Below are 11 crystals that contain titanium with their Young's modulus, mean nearest-neighbour distance, bulk modulus and density of states near the Fermi level. The values were calculated with PBE, using VASP.

```
crystal   structure  Young's modulus (GPa)  mean nearest-neighbour distance (Å)  bulk modulus (GPa)  DOS within 0.2 eV of the Fermi level (states/eV per atom)
Hf2TiC3       P-3m1                    427                               2.2640                 240                                                      0.146
CaTiTeO2       P3m1                     80                               2.2223                  85                                                      0.248
TiGe       P6_3/mmc                     49                               2.5322                  81                                                      0.293
Ti3CN2        P-3m1                    463                               2.1278                 267                                                      0.389
TiWN           P31m                    385                               2.0815                 272                                                      0.423
TiMoCS        P-6m2                    225                               2.2461                 190                                                      0.464
TiAs       P6_3/mmc                    179                               2.5680                 119                                                      0.470
ZrTiN        Pmn2_1                    245                               2.1520                 183                                                      0.511
TiTaSi2        Cmmm                    189                               2.5788                 153                                                      0.543
TiCrH          Amm2                    181                               1.8467                 166                                                      0.806
TiCu2Ag     Heusler                    103                               2.6581                 127                                                      0.817
```

On the whole, the Young's modulus is higher where the bulk modulus is higher. An exception is TiWN: its bulk modulus is higher than that of Hf2TiC3 (272 GPa against 240 GPa), yet its Young's modulus is lower (385 GPa against 427 GPa).

Of the crystals, 3 contain nitrogen. Their mean bulk modulus is 241 GPa, that of the others 145 GPa. The bulk modulus ranges from 81 GPa for TiGe to 272 GPa for TiWN.